A table of crystals that contain selenium and their effective electron mass, band gap and effective hole mass

VASP was used to compute the effective electron mass, band gap and effective hole mass of 6 crystals that contain selenium with rVV10. The table collects the results.

<table>
<tr><th>crystal</th><th>structure</th><th>electron mass (mₑ)</th><th>band gap (eV)</th><th>hole mass (mₑ)</th></tr>
<tr><td>Bi4Se3S3</td><td>Pm</td><td>0.576</td><td>1.049</td><td>0.77</td></tr>
<tr><td>WMo3Te4Se4</td><td>Imm2</td><td>0.565</td><td>0.697</td><td>1.40</td></tr>
<tr><td>W4Te7Se</td><td>P3m1</td><td>0.530</td><td>0.491</td><td>1.21</td></tr>
<tr><td>ScSbSe3</td><td>R3m</td><td>0.425</td><td>0.809</td><td>0.58</td></tr>
<tr><td>Si4Se7S</td><td>P3m1</td><td>0.404</td><td>0.306</td><td>0.41</td></tr>
<tr><td>ZnPbSe2</td><td>P3m1</td><td>0.338</td><td>0.480</td><td>0.45</td></tr>
</table>

The band gap ranges from 0.306 eV for Si4Se7S up to 1.049 eV for Bi4Se3S3. There is a clear trend. A larger effective electron mass tends to come with a larger band gap. A few crystals may break it. The tendency does not hold for WMo3Te4Se4 and ScSbSe3. With 0.565 mₑ against 0.425 mₑ, WMo3Te4Se4 has the larger effective electron mass, but with 0.697 eV against 0.809 eV, its band gap is smaller.